### Results for films with (001) faces: ionisation energy, electron affinity and minimum direct gap

Using GPAW with RPBE, we computed ionisation energy, electron affinity and minimum direct gap for 8 films with (001) faces. The values follow. Prior to these runs, each structure was relaxed with PBE.

| crystal | crystal structure | film | ionisation energy (eV) | electron affinity (eV) | minimum direct gap (eV) |
|---|---|---|---|---|---|
| PbF2(001) | Pnma | 7.8 Å | 6.5 | 2.020 | 4.5 |
| MgTi2O5(001) | Cmcm | 10.1 Å | 6.0 | 3.942 | 2.5 |
| SiGeN2O(001) | P2_1 | 9.7 Å | 6.3 | 3.737 | 2.8 |
| Hf3W2O10(001) | – | 8 Å, W at the surface | 3.8 | 3.361 | 0.5 |
| HfO2(001) | – | 8 Å, Hf at the surface | 5.1 | 1.909 | 3.2 |
| ZrSiO4(001) | I4_1/a | 5.3 Å | 7.2 | 3.341 | 3.9 |
| Li2CO3(001) | C2/c | 11.5 Å | 5.9 | 0.996 | 5.0 |
| HfTiO4(001) | P2/c | 10.2 Å | 5.9 | 3.643 | 2.3 |

With 5.0 eV, Li2CO3(001) tops the table in minimum direct gap. At the bottom is Hf3W2O10(001), with 0.5 eV. A larger electron affinity mostly goes with a smaller minimum direct gap. An exception: MgTi2O5(001) has the larger electron affinity (3.942 eV against 3.361 eV for Hf3W2O10(001)) but a larger minimum direct gap (2.5 eV against 0.5 eV). Crystals that contain hafnium (3 in all) average 2.0 eV in minimum direct gap, against 3.7 eV for the remaining ones. Hf3W2O10(001) and ZrSiO4(001) have nearly the same electron affinity (3.361 eV, 3.341 eV) but clearly different minimum direct gaps (0.5 eV, 3.9 eV).